### Table of minimum direct gap, formation energy, volume per atom and density: crystals of three elements

For 13 crystals of three elements we have calculated the minimum direct gap, formation energy, volume per atom and density with PBEsol, and the runs were done in the unnamed code. The results are tabulated below.

| crystal | minimum direct gap (eV) | formation energy (eV/atom) | volume per atom (Å³) | density (g/cm³) |
|---|---|---|---|---|
| AlGa7As8 (Pm) | 0.556 | -0.321 | 22.67 | 5.10 |
| Al7SbAs6 (R3m) | 0.765 | -0.372 | 23.70 | 3.81 |
| TlCu7O4 (C2/m) | 0.480 | -0.400 | 14.12 | 6.99 |
| InAgS2 (I-42d) | 0.256 | -0.440 | 23.85 | 4.99 |
| Ru3OsP8 (C2/m) | 1.030 | -0.681 | 14.35 | 7.15 |
| Zn3BeS4 (P-43m) | 2.770 | -0.883 | 17.85 | 3.88 |
| MgZn4S5 (Imm2) | 2.257 | -0.941 | 19.85 | 3.73 |
| ZrSnS3 (R3m) | 1.392 | -1.019 | 25.51 | 3.99 |
| YAl4N5 (I4/mmm) | 0.570 | -1.192 | 9.89 | 4.48 |
| Ca2PN3 (Cmce) | 2.663 | -1.258 | 12.37 | 3.43 |
| TiPb2O6 (C222) | 1.456 | -1.300 | 23.65 | 4.35 |
| MgMoO4 (I4_1/a) | 2.392 | -2.278 | 10.82 | 4.71 |
| LaOF (R-3m) | 4.215 | -3.887 | 15.55 | 6.19 |

On the whole, crystals with a higher formation energy have a smaller minimum direct gap. The tendency is not without exceptions. Compare Zn3BeS4 and TiPb2O6. Although Zn3BeS4 has the higher formation energy (-0.883 eV/atom, with -1.300 eV/atom for TiPb2O6), its minimum direct gap is larger, at 2.770 eV against 1.456 eV. The 3 crystals that contain aluminium have a mean minimum direct gap of 0.630 eV, against 1.891 eV for the others. Minimum direct gap runs from 0.256 eV for InAgS2 up to 4.215 eV for LaOF.